# Volume per atom and minimum direct gap of crystals that contain oxygen

For 18 crystals that contain oxygen, volume per atom and minimum direct gap as calculated with LDA using VASP.

| crystal | structure | volume per atom (Å³) | minimum direct gap (eV) |
|---|---|---|---|
| ZrSiO4 | P321 | 19.98 | 4.5 |
| LaYO3 | P3m1 | 14.26 | 4.3 |
| Mg3ZnO4 | R-3m | 9.12 | 3.6 |
| SrCaO2 | R-3m | 14.72 | 3.4 |
| SrHf2PbO6 | P4/mmm | 13.49 | 3.3 |
| CaSn2PbO6 | P4/mmm | 12.97 | 2.9 |
| BiVO4 | I4_1/amd | 13.94 | 2.3 |
| CeO2 | rutile | 15.15 | 2.3 |
| TiOF2 | P4/mmm | 13.55 | 2.1 |
| TaNO | P2_1/c | 10.43 | 2.0 |
| HfGeSn2O8 | Cmm2 | 11.29 | 2.0 |
| Sr2TiPbO6 | Amm2 | 13.58 | 2.0 |
| K2TaNbO6 | R3m | 12.42 | 1.8 |
| Ce2HfO6 | P-3m1 | 11.99 | 1.7 |
| LaInO3 | P3m1 | 13.85 | 1.7 |
| CaCdO2 | P4/mmm | 12.82 | 1.3 |
| Nb2O5 | I4/mmm | 18.47 | 1.0 |
| In2Cd3GeO8 | Cm | 13.17 | 0.6 |

Between volume per atom and minimum direct gap there is no clear trend in these data. Volume per atom hardly separates CaSn2PbO6 and In2Cd3GeO8 (12.97 Å³, 13.17 Å³), but minimum direct gap does (2.9 eV, 0.6 eV).